Table of change in volume per atom, substitution energy and distance to the site's neighbours for iron-doped crystals that contain chromium

For 6 iron-doped crystals that contain chromium, change in volume per atom, substitution energy and distance to the site's neighbours were computed with PET-OMat-S, using UPET, and are collected below.

```
crystal    crystal structure                      defect  change in volume (%)  substitution energy (eV)  mean distance to neighbours (Å)
Cr2CuSe4              spinel  Fe-doped, cell of 28 atoms                   1.3                       0.4                            2.405
NbCrMo2N4              P-6m2  Fe-doped, cell of 32 atoms                   1.1                       1.5                            2.151
TiCrN2                P4/mmm  Fe-doped, cell of 32 atoms                   0.1                       0.9                            2.133
Cr                       bcc  Fe-doped, cell of 32 atoms                  -0.2                       0.5                            2.482
NbCr2            cubic Laves  Fe-doped, cell of 24 atoms                  -0.5                       0.1                            2.462
Sr3CrN3               P6_3/m  Fe-doped, cell of 28 atoms                  -0.9                       1.3                            1.760
```

Sorting by distance to the site's neighbours roughly reverses the order by substitution energy, with a larger distance to the site's neighbours usually meaning a lower substitution energy. An exception is Fe-doped NbCrMo2N4 against Fe-doped TiCrN2. Its distance to the site's neighbours is larger (2.151 Å against 2.133 Å), yet its substitution energy is higher (1.5 eV against 0.9 eV).